# Table of mean nearest-neighbour distance, bulk modulus, elastic constant C33 and elastic constant C44, crystals that contain antimony

Calculated values of mean nearest-neighbour distance, bulk modulus, elastic constant C33 and elastic constant C44 follow for 16 crystals that contain antimony. Method: PET-MAD-S 1.6+D3(BJ). Program: UPET 0.3.1.

| crystal | structure | mean nearest-neighbour distance (Å) | bulk modulus (GPa) | C33 (GPa) | C44 (GPa) |
|---|---|---|---|---|---|
| B7Sb4P3 | R3m | 2.0670 | 133 | 329.5 | 94.34 |
| AlGaSbP | R3m | 2.4339 | 66 | 138.3 | 31.67 |
| AlGaSbAs | R3m | 2.4999 | 61 | 124.2 | 30.03 |
| Al2SbAs | P-4m2 | 2.5260 | 60 | 90.6 | 44.52 |
| MgSbSe3 | R-3 | 2.5465 | 34 | 48.7 | 14.13 |
| AlGa2Sb3 | P3m1 | 2.6462 | 52 | 101.2 | 23.57 |
| In5Sb3P2 | R3m | 2.6631 | 51 | 97.9 | 20.78 |
| Ga2InSb3 | P3m1 | 2.6799 | 48 | 102.5 | 20.79 |
| Sb2S3 | R-3m | 2.7027 | 41 | 46.2 | 23.08 |
| GaIn5Sb6 | P-4m2 | 2.7786 | 45 | 65.0 | 30.63 |
| InSbTeSe2 | R3m | 2.8124 | 37 | 45.3 | 12.91 |
| KSbS2 | R-3m | 2.8756 | 42 | 65.9 | 30.22 |
| InSbI6 | R3 | 2.9414 | 13 | 24.8 | 6.63 |
| Sb2Te3 | R-3m | 3.0246 | 29 | 38.8 | 21.26 |
| BiSbTe3 | R3m | 3.0560 | 28 | 36.6 | 19.64 |
| CsHgSb | P6_3/mmc | 3.2148 | 23 | 29.9 | 11.22 |

B7Sb4P3 has the highest bulk modulus in the table, at 133 GPa. InSbI6 has the lowest, at 13 GPa. In most cases, a higher bulk modulus goes with a higher elastic constant C33. An exception: Al2SbAs has a higher bulk modulus than Ga2InSb3 (60 GPa, 48 GPa), but a lower elastic constant C33 (90.6 GPa, 102.5 GPa). Grouped by whether they contain phosphorus: mean bulk modulus is 83 GPa for the 3 that do and 39 GPa for those that do not.